# Calculated band gaps for crystals of three elements

For 15 crystals of three elements, we calculated the band gaps with LDA in ABINIT 10.8.3, and the results are gathered in the table below. The crystal structures were not relaxed with the same method. That step had already been done with r2SCAN. We should keep in mind that the mean atomic mass comes from the formula alone, not from the calculations.

\begin{tabular}{lrr}
\hline
crystal & band gap (eV) & mean atomic mass (u) \\
\hline
AlWN2 (P-6m2) & 0.00 & 59.7 \\
SrPtSn3 (I4mm) & 0.00 & 127.8 \\
ZrTiN2 (R-3m) & 0.00 & 41.8 \\
SiGe2C (P-4m2) & 0.00 & 46.3 \\
NbMoN2 (P-6m2) & 0.00 & 54.2 \\
YSc4N5 (I4/m) & 0.00 & 33.9 \\
Ti3SiC2 (P6\_3/mmc) & 0.00 & 32.6 \\
AlIn4P5 (I-4m2) & 0.77 & 64.1 \\
HfSiC2 (P6\_3mc) & 1.07 & 57.6 \\
SrSnO3 (cubic perovskite) & 1.19 & 50.9 \\
TaSbO5 (Pmc2\_1) & 1.29 & 54.7 \\
SrSnO3 (I4/mcm) & 1.70 & 50.9 \\
Rb2SnCl6 (Fm-3m) & 2.29 & 55.8 \\
SnSiO4 (I4\_1md) & 2.43 & 35.1 \\
HfTiO4 (P4/nbm) & 2.92 & 48.4 \\
\hline
\end{tabular}

For the 5 crystals that contain oxygen, the mean band gap comes to 1.91 eV. The remaining crystals average 0.41 eV. For this set of crystals, the band gap and the mean atomic mass vary without any clear link between them.